Calculations with PET-OMAD-S in UPET supplied the maximum zone-centre phonon frequency without LO shift and Young's modulus shown for the 12 crystals of space group Cmm2 in this table.

```
crystal,"max. phonon at Γ, no LO shift (cm⁻¹)",Young's modulus (GPa)
TaNbW2O8,799.4,299.51
TiVW2O8,773.4,299.58
HfTiW2O8,755.6,255.55
Si3Ge2SnC2,735.7,123.17
Si3Ge2PbC2,727.7,119.34
In2B2SbP3,683.4,52.48
Si5Sn2C,584.2,112.65
Si5GeSn2,451.0,87.54
Sc3Al3Ga2P8,434.6,34.66
Sc3Al3Ga2As8,361.2,35.68
AlGa3Bi2As2,314.3,63.60
TaNbMo2,236.3,168.80
```

As a rule, though with exceptions, a crystal whose Young's modulus is higher also has a higher maximum zone-centre phonon frequency without LO shift. Not every pair follows it, however. For TaNbMo2 the Young's modulus is 168.80 GPa and for In2B2SbP3 it is 52.48 GPa, so TaNbMo2 has the higher Young's modulus, but its maximum zone-centre phonon frequency without LO shift of 236.3 cm⁻¹ is lower than the 683.4 cm⁻¹ found for In2B2SbP3. A mean maximum zone-centre phonon frequency without LO shift of 776.1 cm⁻¹ is found for the 3 crystals that contain oxygen, compared with 503.2 cm⁻¹ for all other entries. The maximum zone-centre phonon frequency without LO shift ranges from 236.3 cm⁻¹ for TaNbMo2 to 799.4 cm⁻¹ for TaNbW2O8.

Whether every one of these crystals can be synthesised is not something these calculations reveal, and some are known only as hypothetical structures.